### Longitudinal speed of sound, density and Debye temperature in a set of crystals of space group Pmm2 that contain antimony

We calculated the longitudinal speed of sound, density and Debye temperature of 8 crystals of space group Pmm2 that contain antimony with LDA in CP2K, and the table collects the results.

| crystal | longitudinal speed of sound (km/s) | density (g/cm³) | elastic Debye temperature (K) |
|---|---|---|---|
| B4SbAsP2 | 8.283 | 4.76 | 737.7 |
| Al4SbAsP2 | 6.242 | 3.39 | 415.9 |
| Al2In2SbAsP2 | 5.013 | 4.53 | 314.4 |
| AlGaIn2Sb2As2 | 4.207 | 5.38 | 254.4 |
| GaInSbAs | 4.114 | 5.71 | 250.6 |
| AlGaIn2Sb4 | 3.982 | 5.48 | 234.8 |
| GaIn3Sb2As2 | 3.918 | 5.74 | 227.6 |
| In4Sb3P | 3.841 | 5.67 | 219.2 |

- Crystals with a higher longitudinal speed of sound mostly have a lower density.
- The tendency does not hold for B4SbAsP2 and Al4SbAsP2. Although B4SbAsP2 has the higher longitudinal speed of sound, 8.283 km/s compared with 6.242 km/s, its density of 4.76 g/cm³ is higher than the 3.39 g/cm³ of Al4SbAsP2.
- A mean density of 5.58 g/cm³ holds for the 4 crystals that contain gallium, against 4.59 g/cm³ for the rest.
- Of all entries, GaIn3Sb2As2 has the highest density (5.74 g/cm³) and Al4SbAsP2 has the lowest (3.39 g/cm³).